# Calculated substitution energy and density of states near the Fermi level of point defects in crystals that contain palladium

What follows is a table of substitution energy and density of states near the Fermi level for 10 point defects in crystals that contain palladium, computed with GPAW at the r2SCAN level.

| crystal | crystal structure | defect | substitution energy (eV) | DOS within 0.4 eV of the Fermi level (states/eV per atom) |
|---|---|---|---|---|
| Pd | fcc | Pt-doped, cell of 27 atoms | -0.106 | 1.735 |
| PdSe2 | Pa-3 | Mn-doped, cell of 24 atoms | 0.123 | 0.569 |
| Y3Pd4 | R-3 | Ag-doped, cell of 28 atoms | 1.121 | 0.529 |
| PdTe | NiAs type | S-doped, cell of 32 atoms | 0.554 | 0.520 |
| SrPd2Ge2 | I4/mmm | Ga-doped, cell of 25 atoms | -0.125 | 0.510 |
| CaPd2Ge2 | I4/mmm | Sr-doped, cell of 25 atoms | 0.040 | 0.495 |
| CaPd2Si2 | I4/mmm | As-doped, cell of 25 atoms | -0.188 | 0.471 |
| FePdSi4 | R-3m | Ni-doped, cell of 24 atoms | -0.227 | 0.415 |
| PdSi | P2_13 | Sn-doped, cell of 32 atoms | 0.179 | 0.354 |
| PdPtTe2Se2 | Pm | I-doped, cell of 24 atoms | 0.420 | 0.340 |

There is no evident connection between the substitution energy and the density of states near the Fermi level of the crystals listed here.

Defect energies in this data set are for neutral defects, with atoms exchanged with the pure elements.